**Table of density of states near the Fermi level, volume per atom and lattice parameter c for crystals of space group P-62m**

Calculations with HISS in the unnamed code were carried out for 7 crystals of space group P-62m, and the resulting density of states near the Fermi level, volume per atom and lattice parameter c are collected in the table. The column with the mean atomic mass is derived from the formula, not from the calculated results.

```
crystal  DOS within 0.2 eV of the Fermi level (states/eV per atom)  volume per atom (Å³)  mean atomic mass (u)  c (Å)
ZrTiSi                                                         0.4                17.300                  55.7   3.70
HfTiSi                                                         0.3                16.938                  84.8   3.66
TiNbSi                                                         0.4                15.521                  56.3   3.56
TiTaSi                                                         0.4                15.399                  85.6   3.55
HfMoSi                                                         0.5                16.272                 100.8   3.40
NbMoSi                                                         0.2                15.024                  72.3   3.31
TaMoSi                                                         0.2                14.965                 101.7   3.29
```

A larger lattice parameter c mostly goes together with a larger volume per atom in this table. Exceptions exist, such as TiNbSi compared with HfMoSi. The lattice parameter c of TiNbSi (3.56 Å) is larger than that of HfMoSi (3.40 Å), but its volume per atom (15.521 Å³) is smaller than 16.272 Å³. The largest volume per atom in the table is found for ZrTiSi (17.300 Å³), and the smallest volume per atom for TaMoSi (14.965 Å³). Of the crystals listed, 3 contain molybdenum. Their mean volume per atom is 15.420 Å³, against 16.290 Å³ for the remainder.